We calculated the mean nearest-neighbour distance and density of states near the Fermi level of 8 films that contain tantalum with PBEsol, using VASP. The results are collected in the table.

```
crystal         crystal structure                     film  mean nearest-neighbour distance (Å)  DOS within 0.2 eV of the Fermi level (states/eV per atom)
TaAlCo2(110)               P4/mmm                    7.9 Å                               2.4867                                                       1.02
MgTa2ZnN4(110)                  –   9 Å, Zn at the surface                               2.1108                                                       0.18
Ta3Al2Co(110)                   –  12 Å, Co at the surface                               2.6349                                                       1.06
ZrTa(111)                       –  10 Å, Ta at the surface                               2.9187                                                       1.76
TaWO4(110)                 I4_1md                    7.4 Å                               1.9459                                                       0.23
TaC(110)                        –   8 Å, Ta at the surface                               2.1418                                                       0.43
TaVN2(100)                   Imm2                    7.1 Å                               2.0408                                                       0.68
Ta3Fe(001)                      –  13 Å, Fe at the surface                               2.6892                                                       1.30
```

Of the crystals in the table, ZrTa(111) has the largest mean nearest-neighbour distance (2.9187 Å) and TaWO4(110) the smallest (1.9459 Å). Crystals with a larger mean nearest-neighbour distance mostly have a higher density of states near the Fermi level as well. The tendency does not hold for MgTa2ZnN4(110) and TaWO4(110). With 2.1108 Å against 1.9459 Å, MgTa2ZnN4(110) has the larger mean nearest-neighbour distance, but with 0.18 states/eV per atom against 0.23 states/eV per atom, its density of states near the Fermi level is lower.